Maximum shift of a host atom, outward shift of the neighbours and gap between filled and empty levels for point defects in crystals that contain nitrogen: calculated values

Here we have 7 point defects in crystals that contain nitrogen. Their maximum shift of a host atom, outward shift of the neighbours and gap between filled and empty levels were computed with r2SCAN, using the unnamed plane-wave code.

```json
[
  {"crystal": "InN", "crystal structure": "wurtzite", "defect": "N vacancy, cell of 35 atoms", "max. shift of a host atom (Å)": 0.1, "mean outward shift of neighbours (Å)": -0.05, "gap between filled and empty levels (eV)": 0.0},
  {"crystal": "Ga4P3N", "crystal structure": "P-4m2", "defect": "P vacancy (site 1 of 2), cell of 31 atoms", "max. shift of a host atom (Å)": 0.1, "mean outward shift of neighbours (Å)": -0.11, "gap between filled and empty levels (eV)": 0.0},
  {"crystal": "Li2MnN2", "crystal structure": "P-3m1", "defect": "N vacancy, cell of 44 atoms", "max. shift of a host atom (Å)": 0.1, "mean outward shift of neighbours (Å)": 0.05, "gap between filled and empty levels (eV)": 0.0},
  {"crystal": "Al2PN", "crystal structure": "P3m1", "defect": "P-on-N antisite, cell of 72 atoms", "max. shift of a host atom (Å)": 0.3, "mean outward shift of neighbours (Å)": 0.31, "gap between filled and empty levels (eV)": 0.1},
  {"crystal": "ScInN2", "crystal structure": "Cm", "defect": "N vacancy (site 3 of 6), cell of 35 atoms", "max. shift of a host atom (Å)": 0.2, "mean outward shift of neighbours (Å)": -0.07, "gap between filled and empty levels (eV)": 0.4},
  {"crystal": "Y6ScGaN8", "crystal structure": "C2/m", "defect": "Sc-on-Y antisite (site 1 of 3), cell of 32 atoms", "max. shift of a host atom (Å)": 0.5, "mean outward shift of neighbours (Å)": -0.09, "gap between filled and empty levels (eV)": 0.8},
  {"crystal": "ScGaN2", "crystal structure": "R-3m", "defect": "N-on-Ga antisite, cell of 28 atoms", "max. shift of a host atom (Å)": 0.3, "mean outward shift of neighbours (Å)": 0.11, "gap between filled and empty levels (eV)": 1.4}
]
```

The maximum shift of a host atom and the gap between filled and empty levels move in the same direction for most of these crystals, with a larger maximum shift of a host atom generally meaning a larger gap between filled and empty levels. Look at the P-on-N antisite in Al2PN and the N vacancy in ScInN2 to see that the rule is not strict: the P-on-N antisite in Al2PN has a larger maximum shift of a host atom (0.3 Å against 0.2 Å), but a smaller gap between filled and empty levels (0.1 eV against 0.4 eV). If we split the table, the 3 crystals that contain scandium average 0.9 eV in gap between filled and empty levels, the remaining ones 0.0 eV.